**Calculated ionisation energy, electron affinity and minimum direct gap for films that contain chlorine**

The table lists ionisation energy, electron affinity and minimum direct gap for 6 films that contain chlorine, calculated with r2SCAN+D3(BJ) in GPAW. Structural relaxation was done beforehand, with PBEsol.

| crystal | crystal structure | film | ionisation energy (eV) | electron affinity (eV) | minimum direct gap (eV) |
|---|---|---|---|---|---|
| CsCl(001) | rock salt | 6.9 Å | 6.1 | 0.62 | 5.5 |
| KCl(001) | rock salt | 18.7 Å | 6.6 | 0.73 | 5.8 |
| Na2BrCl(110) | P4/mmm | 14.4 Å | 6.9 | 1.39 | 5.5 |
| NaCl(110) | rock salt | 11.9 Å | 6.6 | 1.40 | 5.2 |
| Cd2AsCl(11-20) | P3m1 | 4.4 Å | 5.7 | 3.63 | 2.4 |
| CuCl(110) | zinc blende | 5.6 Å | 5.5 | 3.72 | 2.0 |

The electron affinity ranges from 0.62 eV for CsCl(001) up to 3.72 eV for CuCl(110). In most pairs, the crystal with the larger minimum direct gap has the smaller electron affinity. The tendency does not hold for KCl(001) and CsCl(001). The minimum direct gap of KCl(001) is larger, at 5.8 eV against 5.5 eV, but its electron affinity is larger: 0.73 eV against 0.62 eV.